**Surface energy, minimum direct gap and mean nearest-neighbour distance of films with (110) faces**

Using VASP 6.6.1 with PBE+D3(BJ), we obtained the surface energy, minimum direct gap and mean nearest-neighbour distance of 6 films with (110) faces, listed below.

| crystal | crystal structure | film | surface energy (J/m²) | minimum direct gap (eV) | mean nearest-neighbour distance (Å) |
|---|---|---|---|---|---|
| AlN(110) | rock salt | 7.2 Å | 3.90 | 0.735 | 1.9569 |
| GaAs(110) | zinc blende | 10.1 Å | 0.83 | 1.018 | 2.4512 |
| AlSb(110) | zinc blende | 19.5 Å | 0.76 | 1.236 | 2.6612 |
| ZnTe(110) | zinc blende | 10.9 Å | 0.47 | 1.713 | 2.6098 |
| ZnS(110) | zinc blende | 11.4 Å | 0.68 | 2.390 | 2.2943 |
| LiCl(110) | rock salt | 10.7 Å | 0.53 | 5.149 | 2.4112 |

The minimum direct gap ranges from 0.735 eV for AlN(110) to 5.149 eV for LiCl(110). The minimum direct gap and the surface energy broadly move in opposite directions: where the minimum direct gap is larger, the surface energy is mostly lower. The trend does not hold for ZnS(110) and ZnTe(110). Although ZnS(110) has the larger minimum direct gap (2.390 eV versus 1.713 eV), its surface energy of 0.68 J/m² is higher than the 0.47 J/m² of ZnTe(110).